**Formation energy and mean nearest-neighbour distance of crystals of space group C2/m that contain oxygen**

For 21 crystals of space group C2/m that contain oxygen, the table gives the formation energy and mean nearest-neighbour distance as calculated with MACE-MPA-0 in MACE.

```
crystal      formation energy (eV/atom)  mean nearest-neighbour distance (Å)
ZrSi3O8                           -2.83                                1.821
YCu3Au2O6                         -0.97                                1.893
NbGaO4                            -2.45                                1.911
ZrTiZn2O6                         -2.57                                1.964
NaCuO2                            -1.13                                1.997
ZnSnO3                            -1.70                                2.000
LiNbO3                            -2.59                                2.001
CaMg2Hg3O6                        -1.71                                2.062
TaInN2O                           -0.95                                2.081
ThZr2O6                           -3.66                                2.088
Sr2ScRuO6                         -2.62                                2.104
KLaHf2O6                          -3.36                                2.105
Mg9Zn2CdO12                       -2.44                                2.105
Mg5CdO6                           -2.50                                2.109
Ca2LaTaO6                         -3.26                                2.118
TaAsO                             -1.27                                2.127
Mg2ZnO3                           -2.37                                2.128
Sr4NbRhO8                         -2.62                                2.153
Ba2SnPbO6                         -2.08                                2.236
Sb4TeSeO4                         -0.93                                2.360
Bi4SbBrO4                         -1.01                                2.511
```

Of all crystals in the table, Sb4TeSeO4 has the highest formation energy (-0.93 eV/atom) and ThZr2O6 the lowest (-3.66 eV/atom). We find no clear link between mean nearest-neighbour distance and formation energy in these data. A nearly equal mean nearest-neighbour distance (2.105 Å for Mg9Zn2CdO12, 2.127 Å for TaAsO) does not bring a similar formation energy here, since the values are -2.44 eV/atom and -1.27 eV/atom. Averaging the formation energy gives -3.02 eV/atom over the 3 crystals that contain zirconium and -2.00 eV/atom over the others.